Maximum gap near the Fermi level and maximum atomic spin moment in chlorine vacancies

The table lists the maximum gap near the Fermi level and maximum atomic spin moment of 9 chlorine vacancies, calculated with PBE in GPAW.

| crystal | crystal structure | defect | max. gap near the Fermi level (eV) | max. spin moment of an atom (μB) |
|---|---|---|---|---|
| FeH4Cl2O2 | C2/m | Cl vacancy, cell of 35 atoms | 0.6 | 3.34 |
| Rb3Mn2Cl7 | I4/mmm | Cl vacancy (site 2 of 3), cell of 23 atoms | 1.1 | 4.22 |
| Cs2SnCl6 | Fm-3m | Cl vacancy, cell of 35 atoms | 1.8 | 0.22 |
| Rb2CaSnCl6 | R3 | Cl vacancy (site 1 of 2), cell of 29 atoms | 2.3 | 0.22 |
| CsRbCl2O6 | R3m | Cl vacancy (site 2 of 2), cell of 29 atoms | 2.6 | 0.27 |
| CsK3Cl4 | Pm-3m | Cl vacancy (next to 6 K), cell of 31 atoms | 3.7 | 0.01 |
| CsRbClF | P4mm | Cl vacancy, cell of 31 atoms | 3.9 | 0.01 |
| LiCl | rock salt | Cl vacancy, cell of 53 atoms | 4.0 | 0.01 |
| KCl | rock salt | Cl vacancy, cell of 31 atoms | 4.1 | 0.01 |

A larger maximum gap near the Fermi level generally goes with a smaller maximum atomic spin moment in this set. The Cl vacancy in CsRbCl2O6 and the Cl vacancy in Cs2SnCl6 depart from this tendency. The Cl vacancy in CsRbCl2O6 has the larger maximum gap near the Fermi level (2.6 eV against 1.8 eV), yet its maximum atomic spin moment (0.27 μB) is larger than that of the Cl vacancy in Cs2SnCl6 (0.22 μB). The maximum gap near the Fermi level ranges from 0.6 eV for the Cl vacancy in FeH4Cl2O2 to 4.1 eV for the Cl vacancy in KCl.